For 15 crystals with the rock-salt structure, we compute the lattice parameter a and density with PET-OMat-S, using UPET, and collect the results in the table below. The formula of each crystal fixes its mean atomic mass, so this column is not a result of the calculations.

```
crystal  mean atomic mass (u)  a (Å)  density (g/cm³)
AlP                        29   5.06            2.967
TiGe                       60   5.19            5.709
NbP                        62   5.09            6.234
MoP                        63   4.96            6.922
GaSe                       74   5.55            5.791
AlSb                       74   5.75            5.200
GdN                        86   4.99            9.156
ZnTe                       96   5.78            6.625
BaSe                      108   6.69            4.804
ErAs                      121   5.77            8.364
NdTe                      136   6.36            7.011
GdSb                      140   6.28            7.481
TbTe                      143   6.18            8.062
PtTe                      161   5.58           12.334
BiSb                      165   6.40            8.368
```

At 12.334 g/cm³, the density of PtTe is the highest density in the table. The lowest density belongs to AlP, with 2.967 g/cm³. As a rule, the table shows a higher mean atomic mass for crystals whose density is higher.

The trend breaks for MoP and BaSe. Although the density of MoP is higher (6.922 g/cm³, compared with 4.804 g/cm³ for BaSe), the mean atomic mass of MoP is lower (63 u, compared with 108 u). The volume per atom explains the result. It is 37.4 Å³ for BaSe and 15.2 Å³ for MoP. Density is mean atomic mass divided by this volume, so the roomier structure of BaSe makes it the less dense crystal despite its heavier atoms. Averaged over the 4 crystals that contain tellurium, the density is 8.508 g/cm³. For the remaining crystals, the mean is 6.454 g/cm³.